**Calculated formation energy and minimum direct gap for crystals of space group P3m1 that contain oxygen**

This table reports the formation energy and minimum direct gap of 10 crystals of space group P3m1 that contain oxygen, calculated with PBEsol using GPAW 26.7.0.

```
crystal     formation energy (eV/atom)  minimum direct gap (eV)
Zn4S3O                           -0.89                     0.73
ZnGeO2                           -1.06                     0.50
Zn5CdO6                          -1.36                     0.16
MgZn4Cd3O8                       -1.41                     0.32
Zn4SiGeO8                        -1.71                     1.91
Hf2SnPb3O9                       -2.21                     2.93
TiSi3O8                          -2.79                     4.39
HfSi3O8                          -2.81                     4.63
ZrSi3O8                          -2.83                     4.71
La5AlO9                          -3.17                     2.81
```

The smallest minimum direct gap is found for Zn5CdO6 (0.16 eV), the largest minimum direct gap for ZrSi3O8 (4.71 eV). Moving to entries with a higher formation energy, one usually finds that the minimum direct gap is smaller. An exception is Zn4S3O: its formation energy (-0.89 eV/atom) is higher than that of Zn5CdO6 (-1.36 eV/atom), yet its minimum direct gap, 0.73 eV, is larger than that of Zn5CdO6 (0.16 eV). Along the series TiSi3O8 4.39 eV, ZrSi3O8 4.71 eV, HfSi3O8 4.63 eV, where one element moves down its group, the minimum direct gap does not change in one direction throughout.